Point defects in crystals that contain germanium: change in volume per atom and distance to the site's neighbours

This table lists the change in volume per atom and distance to the site's neighbours of 14 point defects in crystals that contain germanium. We calculate all values with PBE in Quantum ESPRESSO.

| crystal | crystal structure | defect | change in volume (%) | mean distance to neighbours (Å) |
|---|---|---|---|---|
| GeSn4C3 | P-43m | 25% Ga | -6.16 | 2.185 |
| Ti2GeC | P6_3/mmc | V-doped, cell of 32 atoms | -0.89 | 2.063 |
| Li2AuGe | F-43m | Pd-doped, cell of 32 atoms | -0.89 | 2.644 |
| Si3Ge7 | R3m | 11.1% Mn | 0.28 | 2.439 |
| Si2GeSn | P-4m2 | Bi-doped, +0.75% biaxial strain in the (001) plane, cell of 32 atoms | 0.65 | 2.712 |
| Si2GeSnO8 | Pmmm | In-doped, cell of 48 atoms | 0.73 | 2.064 |
| LaAuGe | P6_3mc | 25% Al | 0.85 | 2.630 |
| SiGe5N8 | Pm | C-doped, cell of 28 atoms | 1.09 | 1.898 |
| Si4GeC5 | Cm | B-doped, cell of 30 atoms | 1.52 | 1.958 |
| Si5Ge | Imm2 | Mg-doped, cell of 30 atoms | 1.71 | 2.580 |
| SiGeO4 | I-4 | Al-doped, cell of 30 atoms | 2.96 | 1.753 |
| Co8Si7Ge | R3 | 12.5% Ru | 3.04 | 2.608 |
| Ge2SiN4 | Cc | In-doped, cell of 28 atoms | 3.24 | 2.094 |
| Mo5Ge3 | I4/mcm | 16.7% In | 3.31 | 2.763 |

Across these crystals, the distance to the site's neighbours and the change in volume per atom do not relate in any obvious pattern. V-doped Ti2GeC and In-doped Ge2SiN4 match closely in distance to the site's neighbours (2.063 Å against 2.094 Å) and still differ clearly in change in volume per atom (-0.89 % against 3.24 %). For the 3 crystals that contain carbon, the change in volume per atom averages -1.84 %, compared with 1.54 % for the rest. At 3.31 %, the change in volume per atom of Mo5Ge3 with 16.7% In is the largest in the table. GeSn4C3 with 25% Ga sits at the other end with -6.16 %.